Using PBE in VASP, we computed the maximum zone-centre phonon frequency without LO shift and bulk modulus of 17 crystals that contain tellurium. The table summarizes what came out.

| crystal | max. phonon at Γ, no LO shift (cm⁻¹) | bulk modulus (GPa) |
|---|---|---|
| Li2PbTeO6 (R3) | 664.0 | 101 |
| Zn5TeSeS3 (Imm2) | 300.0 | 61 |
| Zn4CdTeS4 (R3m) | 320.0 | 58 |
| Be2Cd2TeS3 (P3m1) | 597.1 | 55 |
| Be2HgTe2S (P3m1) | 570.9 | 50 |
| Mg2Zn2TeSe3 (Fmm2) | 285.1 | 47 |
| Hg3TeS2 (I-4m2) | 231.7 | 44 |
| Zn5HgTe4Se2 (P3m1) | 217.0 | 44 |
| AlInTe3 (P6_3/mmc) | 291.3 | 42 |
| ZrGeTe (P4/nmm) | 227.3 | 41 |
| Zn2BeHg2Te5 (R3m) | 456.7 | 40 |
| MgHgTeSe (Pmm2) | 256.7 | 38 |
| ZnCdHgTe3 (Imm2) | 163.9 | 37 |
| ZnCdHg2Te4 (Pmm2) | 160.3 | 36 |
| Hg4Te3Se (P3m1) | 147.6 | 35 |
| Cd4HgTe5 (Imm2) | 143.3 | 34 |
| NaAgTe (P4/nmm) | 132.9 | 29 |

Of the crystals listed, Li2PbTeO6 has the highest bulk modulus (101 GPa) and NaAgTe has the lowest bulk modulus (29 GPa). Sorting by bulk modulus and by maximum zone-centre phonon frequency without LO shift gives broadly similar orders, since crystals with a higher bulk modulus tend to have a higher maximum zone-centre phonon frequency without LO shift. When Mg2Zn2TeSe3 and Zn2BeHg2Te5 are compared, the tendency is reversed: Mg2Zn2TeSe3 has the higher bulk modulus, 47 GPa against 40 GPa, yet its maximum zone-centre phonon frequency without LO shift is lower, 285.1 cm⁻¹ against 456.7 cm⁻¹. Zn5TeSeS3 and Be2HgTe2S form a further exception. Zn5TeSeS3 has 61 GPa for its bulk modulus and Be2HgTe2S has 50 GPa, so the bulk modulus of Zn5TeSeS3 is higher. Even so, Zn5TeSeS3 has a maximum zone-centre phonon frequency without LO shift of 300.0 cm⁻¹, which is lower than the 570.9 cm⁻¹ of Be2HgTe2S.